Data brief on crystals of two elements: minimum direct gaps

This brief covers 11 crystals of two elements. The minimum direct gaps in the table come from my PBEsol calculations in FLEUR MaX-R8.1. The crystal structures were relaxed beforehand with r2SCAN. Unlike the other columns, the mean atomic mass follows from the formula alone.

| crystal | structure | minimum direct gap (eV) | mean atomic mass (u) |
|---|---|---|---|
| GaSe | Pnnm | 1.51 | 74.35 |
| AlF3 | ReO3 type | 8.55 | 20.99 |
| CdF2 | fluorite | 3.40 | 50.14 |
| SiGe | P-6m2 | 0.47 | 50.36 |
| SiC | P3m1 | 2.75 | 20.05 |
| MgSe | P4_2/mnm | 2.49 | 51.64 |
| Si7Sn | I-42m | 0.52 | 39.41 |
| TiO2 | rutile | 1.83 | 26.62 |
| NbN | I4_1md | 0.62 | 53.46 |
| CaF2 | fluorite | 7.44 | 26.02 |
| SiGe5 | P3m1 | 0.30 | 65.21 |

I find the largest minimum direct gap for AlF3 (8.55 eV) and the smallest for SiGe5 (0.30 eV). On the whole, a larger minimum direct gap mostly comes with a lower mean atomic mass here. I note an exception in GaSe and SiGe. The minimum direct gap is 1.51 eV for GaSe and 0.47 eV for SiGe, and the mean atomic mass is 74.35 u and 50.36 u, so the mean atomic mass of GaSe is higher.